Using VASP at the PBE+D3(BJ) level, the distance to the site's neighbours and change in volume per atom were computed for 17 point defects in crystals that contain sulfur, and the table below reports them.

| crystal | crystal structure | defect | mean distance to neighbours (Å) | change in volume (%) |
|---|---|---|---|---|
| W2SeS3 | R3m | F-doped, cell of 24 atoms | 2.32 | -1.222 |
| WMoSeS3 | P3m1 | 4.17% P | 2.42 | -0.490 |
| TiSn3SeS7 | P3m1 | Ta-doped, cell of 36 atoms | 2.47 | -0.557 |
| TiMoS4 | P-6m2 | 6.25% Cl | 2.48 | -0.722 |
| ZrSnS4 | P-3m1 | 16.7% Nb | 2.50 | -1.531 |
| Ga2SeS | R3m | 25% Cd | 2.51 | 3.245 |
| TaWS4 | P-6m2 | 25% Cl | 2.52 | -0.080 |
| MoSeS | P-3m1 | As-doped, cell of 36 atoms | 2.53 | -0.204 |
| TaWSe2S2 | P-6m2 | In-doped, cell of 24 atoms | 2.59 | 2.366 |
| GaInS2 | R3m | 7.14% Sb | 2.62 | 1.812 |
| PtTeS | P3m1 | 11.1% Sb | 2.63 | 2.917 |
| TiSnSe2S2 | P3m1 | 25% P | 2.66 | -2.389 |
| HfS2 | CdI2 type | Lu-doped, +3% biaxial strain in the (0001) plane, cell of 27 atoms | 2.66 | -1.750 |
| ZrHfSeS3 | P3m1 | As-doped, cell of 24 atoms | 2.74 | -0.703 |
| Mo2Te2SeS | P3m1 | Sb-doped, cell of 24 atoms | 2.78 | -0.577 |
| Sn3Se4S2 | P3m1 | 6.25% Bi | 2.86 | 1.827 |
| Sb2S3 | R-3m | 25% Pb, −0.5% biaxial strain in the (0001) plane | 2.87 | -1.461 |

In this table, change in volume per atom and distance to the site's neighbours show no clear relation to each other. Among all entries, Ga2SeS with 25% Cd shows the largest change in volume per atom and TiSnSe2S2 with 25% P the smallest change in volume per atom, with values of 3.245 % and -2.389 % respectively. If the crystals that contain titanium are taken separately, their 3 values of change in volume per atom average -1.223 %, whereas the others average 0.296 %.